Table of mean nearest-neighbour distances for crystals of two elements

Calculated values of the mean nearest-neighbour distances follow for 8 crystals of two elements. The method is r2SCAN, and the program is VASP. Unlike the other columns, the mean atomic mass is fixed by the chemical formula.

| crystal | structure | mean atomic mass (u) | mean nearest-neighbour distance (Å) |
|---|---|---|---|
| LuIr | CsCl type | 183.6 | 2.895 |
| NiC | Cmcm | 35.4 | 1.690 |
| Si3Sn | P2_1/m | 50.7 | 2.419 |
| TaCu | CsCl type | 122.2 | 2.684 |
| CuTe | zinc blende | 95.6 | 2.529 |
| CaGe2 | R-3m | 61.8 | 2.702 |
| Al2Co | Cmmm | 37.6 | 2.469 |
| Na2Pb7 | P-3m1 | 166.3 | 3.340 |

The largest mean nearest-neighbour distance belongs to Na2Pb7 (3.340 Å), the smallest mean nearest-neighbour distance to NiC (1.690 Å). Crystals with a higher mean atomic mass mostly have a larger mean nearest-neighbour distance as well. Compare LuIr with Na2Pb7: the mean atomic mass is 183.6 u and 166.3 u, so LuIr has the higher mean atomic mass. The mean nearest-neighbour distance of LuIr (2.895 Å) is nevertheless smaller than that of Na2Pb7 (3.340 Å).